Results for point defects in crystals that contain oxygen: distance to the site's neighbours and change in volume per atom

For 12 point defects in crystals that contain oxygen, the distance to the site's neighbours and change in volume per atom were calculated with PBE, using Quantum ESPRESSO, and are summarised in the table.

```
crystal	crystal structure	defect	mean distance to neighbours (Å)	change in volume (%)
Nb3S2O2	Pm	12.5% P	2.4486	0.9
Mg2GeSnO6	R3	Sb-doped, cell of 40 atoms	2.1503	0.8
AgO	P4_2/mmc	25% Li	2.0562	-9.2
MgZn3O4	Pm	6.25% N	1.9966	0.3
Cd2SnO4	Imma	P-doped, cell of 28 atoms	2.4766	3.4
LiAlO2	P4_12_12	12.5% Zn	2.1382	3.1
ZrO2	Ccce	La-doped, +1.5% biaxial strain in the (110) plane, cell of 24 atoms	2.4041	2.5
CuO	P4_2/mmc	6.25% N	1.9128	-0.5
BaZrO3	cubic perovskite	Hf-doped, cell of 35 atoms	2.1050	-0.2
ZrTiPb2O6	P4mm	16.7% P	2.5769	19.1
HfZn2O4	spinel	Y-doped, cell of 28 atoms	2.1357	1.5
MgZnO2	R-3m	F-doped, cell of 28 atoms	2.2905	3.1
```

Values of the change in volume per atom range from -9.2 % for AgO with 25% Li to 19.1 % for ZrTiPb2O6 with 16.7% P. The change in volume per atom and the distance to the site's neighbours tend to rise together, with a larger change in volume per atom usually accompanied by a larger distance to the site's neighbours.

One departure from this is found for LiAlO2 with 12.5% Zn compared with Nb3S2O2 with 12.5% P. The change in volume per atom is larger for LiAlO2 with 12.5% Zn (3.1 % against 0.9 %), but the distance to the site's neighbours is smaller (2.1382 Å against 2.4486 Å). The 3 crystals that contain zirconium have a mean change in volume per atom of 7.1 %, the others one of 0.4 %.